# Elastic constant C13 and static permittivity for a set of crystals that contain oxygen

The values below are calculated, not measured. They give the elastic constant C13 and static permittivity of 7 crystals that contain oxygen, from PBE runs in the unnamed code.

```
crystal     structure  C13 (GPa)  static relative permittivity
ZrO2         P4_2/nmc       52.2                            94
Sc3GaO6           R-3       68.9                            19
SiO2         P4_2/mnm      177.2                            12
GaCuO2       P6_3/mmc       92.5                            11
LuNbSiGeO8      I-4m2      130.6                            17
TiO2           P3_121       60.4                             9
CuScO2       P6_3/mmc       95.5                            14
```

Knowing the elastic constant C13 of a crystal here does not tell us much about its static permittivity. The elastic constant C13 ranges from 52.2 GPa for ZrO2 to 177.2 GPa for SiO2.